This table lists the work function, surface energy and density of states near the Fermi level of 8 films that contain niobium, calculated with PBE in GPAW 26.7.0.

| crystal | crystal structure | film | work function (eV) | surface energy (J/m²) | DOS within 0.2 eV of the Fermi level (states/eV per atom) |
|---|---|---|---|---|---|
| Nb3VN4(11-20) | P-6m2 | 7.3 Å | 4.0 | 2.774 | 0.620 |
| NbSiC2(11-20) | P6_3mc | 8.0 Å | 3.8 | 1.680 | 0.416 |
| Nb2CS(010) | Imm2 | 6.4 Å | 4.9 | 1.751 | 0.394 |
| NbNiSi(101) | P4_2/mmc | 13.2 Å | 3.5 | 1.548 | 0.914 |
| Zr2NbMoC4(010) | C2/m | 4.8 Å | 3.7 | 2.957 | 0.510 |
| Ti3Ta2NbC6(100) | C2/m | 9.3 Å | 4.0 | 3.539 | 0.438 |
| NbMo5(100) | P2/m | 11.0 Å | 3.9 | 3.066 | 0.880 |
| NbMn(010) | Cmmm | 11.3 Å | 4.4 | 1.908 | 1.019 |

No systematic connection between the work function and the density of states near the Fermi level is apparent in these data. Of the crystals listed, NbMn(010) has the highest density of states near the Fermi level (1.019 states/eV per atom) and Nb2CS(010) the lowest (0.394 states/eV per atom). The mean density of states near the Fermi level is 0.440 states/eV per atom for the 4 crystals that contain carbon and 0.858 states/eV per atom for the rest of the table.